The density, bulk modulus and density of states near the Fermi level of 18 crystals that contain tungsten were computed with the unnamed code, using PBEsol, and are shown in the following table.

| crystal | structure | density (g/cm³) | bulk modulus (GPa) | DOS within 0.2 eV of the Fermi level (states/eV per atom) |
|---|---|---|---|---|
| Rb2WCl6 | Fm-3m | 3.94 | 14.47 | 1.151 |
| NbWSi2C4 | P3m1 | 6.74 | 221.96 | 0.352 |
| V3Al2WC2 | P3m1 | 7.14 | 192.62 | 0.535 |
| YWO4 | Cmmm | 7.26 | 193.07 | 0.424 |
| NbV2WSi4 | Pmm2 | 7.26 | 190.87 | 0.557 |
| WB4 | Immm | 8.92 | 302.44 | 0.079 |
| Zr2WN3 | P-3m1 | 10.19 | 304.56 | 0.436 |
| Nb5Co4W | P4/mmm | 10.24 | 227.70 | 1.114 |
| TaWMoP3 | R3 | 10.50 | 235.46 | 0.481 |
| AlCu2W | P4/mmm | 10.80 | 191.11 | 0.251 |
| HfNbWC3 | P3m1 | 12.28 | 317.72 | 0.345 |
| HfVWC2 | R3m | 12.31 | 253.54 | 0.318 |
| ZrHf2WN4 | P3m1 | 12.89 | 290.07 | 0.407 |
| NbW | Cmmm | 13.99 | 251.66 | 0.607 |
| TaWMo2 | Cmm2 | 14.52 | 272.72 | 0.444 |
| Ta2W3C5 | P-6m2 | 15.16 | 364.94 | 0.417 |
| Ta2RuW | P4/mmm | 16.78 | 270.37 | 0.438 |
| TaW7 | Im-3m | 19.19 | 310.47 | 0.419 |

In most cases, the crystals with a higher density are also those with a higher bulk modulus. One exception is NbW. Its density is higher than that of Zr2WN3 (13.99 g/cm³ against 10.19 g/cm³), and still its bulk modulus, at 251.66 GPa, is lower than that of Zr2WN3, at 304.56 GPa.

A word of caution: some of the crystals listed here exist only on paper, and calculations of this kind do not show whether all of them can be made.